The outward shift of the neighbours, gap between filled and empty levels and maximum shift of a host atom of point defects in crystals that contain magnesium from calculation

For 16 point defects in crystals that contain magnesium, the outward shift of the neighbours, gap between filled and empty levels and maximum shift of a host atom listed in the table are results of calculations carried out with VASP at the r2SCAN level.

```
crystal      crystal structure                                                defect  mean outward shift of neighbours (Å)  gap between filled and empty levels (eV)  max. shift of a host atom (Å)
Mg2SeS                      Cm      Se-on-S antisite (site 1 of 3), cell of 36 atoms                                 0.090                                       3.6                            0.1
KMgBi                   P4/nmm                           K vacancy, cell of 23 atoms                                −0.025                                       0.0                            0.1
MgZn2O3                     R3             O vacancy (site 1 of 4), cell of 23 atoms                                −0.134                                       2.0                            0.2
Mg2Sn3O8                P6_3mc            Mg vacancy (4-fold site), cell of 25 atoms                                 0.181                                       0.7                            0.2
MgSb2O6               P4_2/mnm             O vacancy (site 1 of 2), cell of 35 atoms                                −0.001                                       1.3                            0.2
MgZn2Cd3O6                P3m1     Cd-on-Zn antisite (site 1 of 2), cell of 36 atoms                                 0.192                                       0.4                            0.2
Mg3Al2O6                   R3m            Mg vacancy (site 2 of 3), cell of 43 atoms                                 0.211                                       0.4                            0.2
Mg2Zn2CdO5                  Cm            Mg vacancy (site 2 of 2), cell of 29 atoms                                 0.222                                       0.0                            0.3
Mg3ZnO4                  Pm-3m   O vacancy (next to 4 Mg and 2 Zn), cell of 31 atoms                                −0.040                                       2.6                            0.3
Ca2Mg4Bi3As               P3m1            Bi vacancy (site 3 of 3), cell of 29 atoms                                −0.111                                       0.0                            0.3
Mg2SiGeN4                  I-4                          Si vacancy, cell of 39 atoms                                 0.352                                       1.0                            0.4
MgZnTe2                    R3m     Te-on-Zn antisite (site 2 of 2), cell of 32 atoms                                 0.282                                       0.7                            0.4
Mg2ZnCdS4                  R3m   S vacancy (next to 3 Mg and 1 Zn), cell of 31 atoms                                −0.228                                       1.9                            0.6
Mg2SiO4                 spinel                          Si vacancy, cell of 27 atoms                                 0.660                                       3.3                            0.7
Mg2TeSe                 Pmn2_1  Mg vacancy (next to 1 Se and 3 Te), cell of 31 atoms                                −0.308                                       0.9                            0.8
MgZn2Te3                  Imm2  Te vacancy (next to 2 Mg and 2 Zn), cell of 29 atoms                                −0.306                                       2.0                            1.0
```

Knowing the outward shift of the neighbours of a crystal in this set says little about its maximum shift of a host atom, since the two vary without any evident pattern.